Lattice parameter a and elastic constant C11 of crystals of the Cu3Au type that contain gallium

For 11 crystals of the Cu3Au type that contain gallium, lattice parameter a and elastic constant C11 were calculated with MACE-MPA-0 using MACE. The results are tabulated below.

```
crystal  a (Å)  C11 (GPa)
SrGa3     4.55      58.54
MgGa3     4.21      60.50
LiGa3     4.08      62.66
LaGa3     4.47     100.02
YGa3      4.28     107.31
LuGa3     4.21     119.38
ScGa3     4.13     134.48
GaFe3     3.66     161.69
GaNi3     3.58     218.90
GaPt3     3.94     267.07
GaIr3     3.88     390.87
```

A larger lattice parameter a generally goes with a lower elastic constant C11 in this set. The trend does not hold for LuGa3 and LiGa3. With 4.21 Å against 4.08 Å, the lattice parameter a of LuGa3 is larger, while its elastic constant C11, 119.38 GPa against 62.66 GPa, is higher.